### Values of minimum optical phonon frequency, density and Fermi velocity for crystals of space group R-3m

The table below holds the minimum optical phonon frequency, density and Fermi velocity of 10 crystals of space group R-3m. All values were calculated with PBEsol in the unnamed plane-wave code.

```
crystal  min. optical phonon at Γ (cm⁻¹)  density (g/cm³)  mean Fermi velocity (×10⁵ m/s)
InHg                               64.15           10.686                           13.02
MoGeO2                             75.74            7.129                            6.22
RhMo                              117.21           11.503                            6.06
ZrHfC2                            165.44            9.778                            5.76
HfTiC2                            205.50            9.383                            5.70
InCu2N                             67.36            8.021                            5.66
ZnHgSe2                           -44.68            8.568                            5.05
Nb2C                              186.92            7.876                            3.73
ScVN2                             208.44            5.385                            3.51
V2GaC                             131.20            6.515                            3.23
```

In the table, the highest density belongs to RhMo (11.503 g/cm³) and the lowest density to ScVN2 (5.385 g/cm³). Crystals with a higher Fermi velocity tend to have a higher density as well. An exception is MoGeO2: its Fermi velocity is higher than that of HfTiC2 (6.22 ×10⁵ m/s against 5.70 ×10⁵ m/s), yet its density is lower (7.129 g/cm³ against 9.383 g/cm³).

Negative values among the phonon frequencies tabulated here represent imaginary modes. Their presence shows that the structure does not remain stable in this form.